# Calculated band gap and effective electron mass across crystals that contain cadmium

Here we have 18 crystals that contain cadmium. Their band gap and effective electron mass were computed with LDA, using SIESTA. The structures used here had already been relaxed with r2SCAN. The formula alone gives the mean atomic mass, so that column does not depend on the calculations.

| crystal | structure | mean atomic mass (u) | band gap (eV) | electron mass (mₑ) |
|---|---|---|---|---|
| Mg6CdO7 | I4/mmm | 26 | 1.45 | 0.413 |
| Sc4ZnCdO8 | F-43m | 35 | 2.96 | 0.381 |
| MgCdSi2P4 | I-4 | 40 | 1.39 | 0.410 |
| Al4CdAs4S | R3m | 55 | 1.49 | 0.120 |
| Zn5CdW2N8 | P1 | 57 | 2.37 | 0.813 |
| Al4CdAs4Se | R3m | 60 | 1.46 | 0.098 |
| Al4CdAs4Te | R3m | 65 | 0.65 | 0.089 |
| ZnCd2WN4 | Pc | 66 | 1.54 | 0.786 |
| Zn2Cd2SeS3 | P3m1 | 66 | 1.15 | 0.117 |
| ZnCd5W2N8 | P1 | 69 | 1.36 | 0.780 |
| Cd3WN4 | Pmn2_1 | 72 | 1.24 | 0.765 |
| Cd2SeS | P3m1 | 84 | 0.55 | 0.069 |
| Cd6TeSeS4 | Cm | 84 | 0.33 | 0.068 |
| Cd4TeSeS2 | P1 | 90 | 0.40 | 0.060 |
| Cd6Te3SeS2 | Cm | 100 | 0.33 | 0.052 |
| MgCd4Te4S | Cm | 102 | 0.76 | 0.080 |
| Cd6Te4SeS | Cm | 108 | 0.39 | 0.046 |
| ZnCd4Te4Se | R3m | 110 | 0.31 | 0.041 |

If you compare crystals two at a time, the one with the larger effective electron mass mostly also has the larger band gap. The tendency does not hold for ZnCd5W2N8 and Sc4ZnCdO8. The effective electron mass is 0.780 mₑ for ZnCd5W2N8 and 0.381 mₑ for Sc4ZnCdO8, while the band gap is 1.36 eV and 2.96 eV respectively, so the band gap of ZnCd5W2N8 is smaller. For the effective electron mass, the extremes are Zn5CdW2N8 (0.813 mₑ) and ZnCd4Te4Se (0.041 mₑ).

Calculations of this kind don't tell us whether all of these crystals can be made. Some of them exist only on paper.